# Calculated lattice parameter a and estimated Vickers hardness of crystals of space group P31m that contain phosphorus

We calculate the lattice parameter a and estimated Vickers hardness of 10 crystals of space group P31m that contain phosphorus with PET-MAD-S 1.6 in UPET, and the table below gives the results.

| crystal | a (Å) | estimated Vickers hardness (GPa) |
|---|---|---|
| B6P5N | 5.3618 | 26 |
| AlB5P5N | 5.5210 | 20 |
| GaB5P6 | 5.7121 | 19 |
| Al2Ga3InP3N3 | 6.1110 | 10 |
| Al6P5N | 6.4682 | 8 |
| Al5GaP6 | 6.6930 | 7 |
| Al3Ga2InP6 | 6.7669 | 7 |
| Al3GaIn2P6 | 6.8595 | 6 |
| Al6SbAs3P2 | 6.9595 | 6 |
| Al6Sb2As3P | 7.1002 | 5 |

We see estimated Vickers hardness and lattice parameter a move in opposite directions in most rows: a crystal with a higher estimated Vickers hardness usually has a smaller lattice parameter a.